Computed outward shift of the neighbours, maximum shift of a host atom and defect formation energy of selected point defects in crystals that contain silicon

Values of outward shift of the neighbours, maximum shift of a host atom and defect formation energy were computed with PBEsol in SIESTA for 6 point defects in crystals that contain silicon. They are listed below.

```
crystal   crystal structure                                      defect  mean outward shift of neighbours (Å)  max. shift of a host atom (Å)  defect formation energy (eV)
NiSi2              fluorite         Ni-on-Si antisite, cell of 24 atoms                                   0.1                          0.123                          -0.8
BaSi2             CdI2 type         Si-on-Ba antisite, cell of 27 atoms                                   0.1                          0.181                           1.9
SiSn3O8                 R-3  O vacancy (next to 3 Sn), cell of 23 atoms                                  -0.1                          0.281                           3.0
Ni3RuSi8              Pm-3m                Ni vacancy, cell of 23 atoms                                   0.0                          0.287                           2.5
SiC                  P6_3mc  Si vacancy (site 1 of 2), cell of 31 atoms                                   0.2                          0.289                           7.4
ZrSiO4                F-43m                Si vacancy, cell of 23 atoms                                  -0.1                          0.901                          14.7
```

- The Si vacancy in ZrSiO4 has the highest defect formation energy (14.7 eV) and the Ni-on-Si antisite in NiSi2 the lowest (-0.8 eV).
- A higher defect formation energy usually goes together with a larger maximum shift of a host atom in this table.
- This does not hold for the O vacancy in SiSn3O8 and the Ni vacancy in Ni3RuSi8: the O vacancy in SiSn3O8 has the higher defect formation energy of the two, 3.0 eV compared with 2.5 eV, while its maximum shift of a host atom of 0.281 Å is smaller than the 0.287 Å of the Ni vacancy in Ni3RuSi8.

Here the defects carry no charge, and the energies are calculated for atoms exchanged with the pure elements.